### Calculated net spin moment per atom and density of states near the Fermi level of crystals that contain platinum

The table below lists the net spin moment per atom and density of states near the Fermi level of 9 crystals that contain platinum, all calculated with PBEsol in VASP 6.6.1.

| crystal | structure | net moment per atom (μB) | DOS within 0.2 eV of the Fermi level (states/eV per atom) |
|---|---|---|---|
| Ti2VPt | Heusler | 0.211 | 0.9 |
| Fe2Pt | R32 | 1.875 | 1.1 |
| MnCoNiPt | Pmmm | 1.087 | 1.1 |
| CoCu3Pt3 | Imm2 | 0.301 | 1.2 |
| Mn4Fe5Pt | P4/mmm | 1.458 | 1.3 |
| MnCoPt6 | Pmm2 | 0.884 | 1.3 |
| CrPt5 | Cmmm | 0.408 | 1.4 |
| CoNi3Pt4 | P4mm | 0.643 | 1.4 |
| ErPt4Re | F-43m | 0.811 | 1.6 |

Knowing the density of states near the Fermi level of a crystal here tells you little about its net spin moment per atom. ErPt4Re has the highest density of states near the Fermi level in the table, at 1.6 states/eV per atom, and Ti2VPt the lowest, at 0.9 states/eV per atom.